Crystals of space group P1 that contain oxygen: band gaps

The values in the table are computed ones: the band gaps of 9 crystals of space group P1 that contain oxygen, from LAK runs in VASP. The crystal structures were relaxed beforehand with r2SCAN, a different method from the one used for these values. Unlike the other columns, the mean atomic mass needs no calculation. It follows from the formula.

| crystal | band gap (eV) | mean atomic mass (u) |
|---|---|---|
| PbBiSbS3O3 | 0.891 | 75.8 |
| Pb2BiSb3S6O6 | 0.941 | 70.9 |
| V4AlGaBi2O16 | 2.342 | 40.6 |
| Ta6NbSbN8O8 | 2.715 | 64.2 |
| HfTi7O16 | 2.972 | 32.1 |
| TaNb5O15 | 3.168 | 42.2 |
| Si2GeSnO8 | 4.019 | 31.3 |
| ScInSiGeO7 | 4.145 | 33.9 |
| HfSi2GeO8 | 4.760 | 36.3 |

Among these crystals, PbBiSbS3O3 has the smallest band gap, 0.891 eV, while HfSi2GeO8 has the largest band gap, 4.760 eV. Crystals with a larger band gap tend to have a lower mean atomic mass, though this is not a strict rule.

Compare HfSi2GeO8 with HfTi7O16. Although HfSi2GeO8 has a larger band gap (4.760 eV versus 2.972 eV), its mean atomic mass is higher (36.3 u versus 32.1 u). For the 3 crystals that contain bismuth, the band gap averages 1.391 eV, compared with 3.630 eV for all the others.